The table below gives the distance to the site's neighbours and gap between filled and empty levels for 10 tin-doped crystals that contain oxygen. All values were obtained from PBEsol calculations carried out in VASP 6.6.1.

| crystal | crystal structure | defect | mean distance to neighbours (Å) | gap between filled and empty levels (eV) |
|---|---|---|---|---|
| Bi2S2O | – | Sn-doped, sheet, cell of 20 atoms | 2.24 | 0.000 |
| GaInCu2O4 | P-3m1 | Sn-doped, cell of 32 atoms | 2.16 | 0.000 |
| ScGaIn2O6 | R3 | Sn-doped, cell of 40 atoms | 2.09 | 0.000 |
| Ba2TaAlO6 | P4/mmm | Sn-doped, cell of 40 atoms | 2.08 | 0.000 |
| LiIO3 | P6_3 | Sn-doped, cell of 30 atoms | 2.08 | 0.000 |
| LiTaO3 | Cmcm | Sn-doped, cell of 30 atoms | 2.04 | 0.115 |
| GaNO4 | I-4 | Sn-doped, cell of 24 atoms | 2.17 | 0.135 |
| Pb3O4 | P4_2/mbc | Sn-doped, cell of 28 atoms | 2.10 | 1.213 |
| MgO | rock salt | Sn-doped, cell of 32 atoms | 2.31 | 2.219 |
| Ba2ZrTiO6 | P4mm | Sn-doped, cell of 40 atoms | 2.06 | 2.585 |

The distance to the site's neighbours does not follow the gap between filled and empty levels in any clear way across the table.